# Computed electron affinity and band gap for films with (001) faces

Below are 10 films with (001) faces with their electron affinity and band gap. We computed them with HSE06@PBE, using GPAW. All crystal structures had been relaxed with PBE before these calculations.

| crystal | crystal structure | film | electron affinity (eV) | band gap (eV) |
|---|---|---|---|---|
| RbH(001) | rock salt | 9.0 Å | 0.68 | 3.555 |
| SrO(001) | rock salt | 10.4 Å | 1.06 | 3.767 |
| ZrO2(001) | P2_1/c | 5.3 Å | 2.45 | 5.816 |
| HfO2(001) | Pbca | 15.3 Å | 2.99 | 5.433 |
| PbS(001) | rock salt | 12.1 Å | 3.05 | 1.822 |
| Si(001) | Cmcm | 19.1 Å, H-capped | 3.63 | 1.099 |
| MgTe(001) | – | 12 Å, Te at the surface | 4.08 | 1.349 |
| ZnF2(001) | rutile | 6.3 Å | 4.09 | 6.214 |
| SiO2(001) | P4_32_12 | 5.3 Å | 4.12 | 5.236 |
| AgBr(001) | rock salt | 8.8 Å | 4.25 | 2.208 |

There is no clear trend between electron affinity and band gap among these crystals. Across the table, the electron affinity ranges from 0.68 eV for RbH(001) to 4.25 eV for AgBr(001). MgTe(001) and ZnF2(001) match closely in electron affinity, at 4.08 eV and 4.09 eV. In band gap they differ clearly, at 1.349 eV and 6.214 eV.